### Crystals that contain titanium: volume per atom, formation energy and shear modulus

The following table gives the calculated volume per atom, formation energy and shear modulus for each of 11 crystals that contain titanium. All values were obtained with PBE in the unnamed code.

| crystal | structure | volume per atom (Å³) | formation energy (eV/atom) | shear modulus (GPa) |
|---|---|---|---|---|
| TiO2 | C2/m | 12.2 | −3.055 | 61 |
| TiSn3O8 | C222 | 13.6 | −1.914 | 49 |
| TiSiN2O | P2_1 | 14.4 | −1.678 | 47 |
| ZrTi2N3 | Immm | 10.5 | −1.668 | 161 |
| Ti6CN5 | Cmmm | 9.7 | −1.598 | 196 |
| ZrTiS4 | P2_12_12 | 21.1 | −1.311 | 37 |
| TiNiSi | half-Heusler | 14.5 | −0.767 | 93 |
| Ti2GaNi2P | R3m | 14.6 | −0.711 | 79 |
| Zr2TiNiSi4 | Pm | 15.6 | −0.623 | 48 |
| Ti2CuAg | P4mm | 15.8 | −0.084 | 55 |
| TiTaAl8 | P2/m | 16.8 | −0.077 | 43 |

The shear modulus is highest for Ti6CN5, which reaches 196 GPa, and lowest for ZrTiS4, which has 37 GPa. A general tendency may be observed here: the larger the volume per atom, the lower, as a rule, the shear modulus. One exception is Ti2GaNi2P. Its volume per atom of 14.6 Å³ exceeds the 13.6 Å³ of TiSn3O8, while its shear modulus, at 79 GPa, is higher than that of TiSn3O8, at 49 GPa. The mean shear modulus is 135 GPa among the 3 crystals that contain nitrogen and 58 GPa among the rest. With PBE, calculated volumes generally exceed measured ones by a small amount, so that densities come out slightly too low.